# On the elastic constant C13, volume per atom and elastic constant C12 of crystals that contain lutetium

Collected below are the elastic constant C13, volume per atom and elastic constant C12 of 12 crystals that contain lutetium, obtained from MACE-MPA-0 calculations carried out with MACE. Unlike the other columns, the mean atomic mass requires no calculation, since it is fixed by the formula.

| crystal | structure | C13 (GPa) | mean atomic mass (u) | volume per atom (Å³) | C12 (GPa) |
|---|---|---|---|---|---|
| LuMg2 | P6_3/mmc | 27.7 | 75 | 25.4 | 49.77 |
| LuYBiSb | R3m | 41.8 | 149 | 30.0 | 31.25 |
| LuYAu6 | R-3m | 71.7 | 181 | 20.2 | 87.63 |
| La2LuInO6 | R3 | 83.0 | 66 | 15.5 | 110.96 |
| LaLu2YO6 | P-3m1 | 84.5 | 67 | 15.5 | 128.05 |
| LaLuY2O6 | P3m1 | 94.8 | 59 | 14.2 | 142.00 |
| GdLuO3 | P-3m1 | 103.2 | 76 | 13.5 | 155.31 |
| LuTiSeO6 | P312 | 106.1 | 44 | 12.0 | 106.86 |
| LuBiO3 | P3m1 | 106.7 | 86 | 14.1 | 151.93 |
| LuYO3 | P-3m1 | 107.5 | 62 | 13.3 | 147.53 |
| Lu2ScAlO6 | P-6m2 | 119.4 | 52 | 12.3 | 128.16 |
| LuNbSiGeO8 | I-4m2 | 139.3 | 41 | 11.6 | 75.58 |

The highest elastic constant C13 in the table, 139.3 GPa, belongs to LuNbSiGeO8, whereas LuMg2 has the lowest, 27.7 GPa. Crystals with a larger volume per atom tend to have a lower elastic constant C13. A comparison of LuYO3 with LuTiSeO6 runs the other way. With 13.3 Å³ against 12.0 Å³, the volume per atom of LuYO3 is larger, while its elastic constant C13, 107.5 GPa against 106.1 GPa, is higher.